For 8 crystals of space group Imm2 I computed the density and mean nearest-neighbour distance with GFN1-xTB in tblite 0.8.0, and the results are collected in the table below. The mean atomic mass is included for reference and follows from the formula, not from any calculation.

| crystal | mean atomic mass (u) | density (g/cm³) | mean nearest-neighbour distance (Å) |
|---|---|---|---|
| Ge2Sn | 88 | 5.47 | 2.517 |
| In3As2P | 88 | 5.28 | 2.596 |
| Al4GaIn2P7 | 45 | 3.24 | 2.422 |
| B3As2P | 36 | 4.65 | 2.004 |
| Al3As2P | 44 | 3.37 | 2.384 |
| Ga3As2P | 65 | 4.60 | 2.460 |
| B7SbN8 | 19 | 3.07 | 1.502 |
| Si3Sn | 51 | 3.50 | 2.439 |

The mean nearest-neighbour distance is largest for In3As2P, at 2.596 Å, and smallest for B7SbN8, at 1.502 Å. On the whole, a higher mean atomic mass goes along with a larger mean nearest-neighbour distance in this set.